# Crystals of three elements, calculated Young's modulus and Debye temperature

Each row gives Young's modulus and Debye temperature for one of 13 crystals of three elements. The values come from PET-OMAD-S calculations in UPET 0.3.1.

| crystal | Young's modulus (GPa) | elastic Debye temperature (K) |
|---|---|---|
| Si8GeSn3 (C2) | 91.31 | 352.3 |
| BaZrSe3 (Pnma) | 65.72 | 234.5 |
| Ca5Br8Cl2 (P4/n) | 41.34 | 228.9 |
| Nb6IrSn (Pm-3) | 187.67 | 336.8 |
| YSc3Sb4 (Pm-3m) | 90.40 | 278.6 |
| YNbO4 (C2/c) | 169.45 | 491.6 |
| ScAlGa (Imma) | 145.05 | 461.5 |
| Cu2AgPt (R-3m) | 152.61 | 291.9 |
| HfTa6C7 (Immm) | 404.01 | 493.1 |
| CoNiSi4 (P4/mmm) | 205.91 | 566.2 |
| Ge2SeS (P4/mmm) | 88.88 | 313.6 |
| Ca2GaIn (Amm2) | 55.63 | 259.4 |
| LiW6Se8 (R-3) | 66.25 | 199.1 |

Crystals with a higher Young's modulus mostly have a higher Debye temperature as well. The tendency does not hold for Nb6IrSn and ScAlGa. Here Nb6IrSn has the higher Young's modulus, 187.67 GPa against 145.05 GPa, but a lower Debye temperature, 336.8 K against 461.5 K. The same happens for Cu2AgPt and Si8GeSn3. Of the two, Cu2AgPt has the higher Young's modulus (152.61 GPa vs. 91.31 GPa). Its Debye temperature is still lower (291.9 K vs. 352.3 K).